# Calculated volume per atom, lattice parameter b and density for crystals of space group Fddd

I ran 7 crystals of space group Fddd through the unnamed plane-wave code at the r2SCAN+rVV10 level. The table gives their volume per atom, lattice parameter b and density.

```
crystal  volume per atom (Å³)  b (Å)  density (g/cm³)
LaHO                   17.312   9.51              5.0
In2Co                  17.768   9.43              9.0
YHO                    13.974   8.70              4.2
InOF                   12.507   8.37              6.6
AuHO                   11.012   8.03             10.8
ScHO                   11.111   7.97              3.1
InHO                   11.794   7.69              6.2
```

If you sort by volume per atom, the lattice parameter b mostly rises along with it. A larger volume per atom tends to mean a larger lattice parameter b. Compare InHO with AuHO. InHO has a larger volume per atom (11.794 Å³ against 11.012 Å³). Its lattice parameter b, though, is smaller: 7.69 Å against 8.03 Å.